## Computed surface energy and mean nearest-neighbour distance of films that contain gallium

The values of surface energy and mean nearest-neighbour distance in the table come from SevenNet-l3i5 calculations in SevenNet on 9 films that contain gallium.

| crystal | crystal structure | film | surface energy (J/m²) | mean nearest-neighbour distance (Å) |
|---|---|---|---|---|
| Ga2PN(11-20) | R3m | 5.3 Å | 0.502 | 2.01 |
| GaInAs2(11-20) | P3m1 | 4.2 Å | 0.366 | 2.47 |
| GaSb(11-20) | wurtzite | 6.5 Å | 0.349 | 2.64 |
| AlGa2Sb2As(11-20) | P3m1 | 6.4 Å | 0.450 | 2.56 |
| YGaPt2(10-10) | P6_3/mmc | 11.3 Å | 1.470 | 2.64 |
| AlGa2N3(11-20) | P3m1 | 9.5 Å | 1.857 | 1.89 |
| Ga2AsP(11-20) | P3m1 | 7.8 Å | 0.561 | 2.37 |
| Li2Ga2Se3S(010) | Cm | 9.8 Å | 0.177 | 2.36 |
| SrAl2GaAs(11-20) | P3m1 | 6.4 Å | 0.502 | 2.66 |

Across the table, the mean nearest-neighbour distance gives no clear guide to the surface energy. At 1.857 J/m², the surface energy of AlGa2N3(11-20) exceeds that of every other crystal here, and at 0.177 J/m², the surface energy of Li2Ga2Se3S(010) falls below all the rest.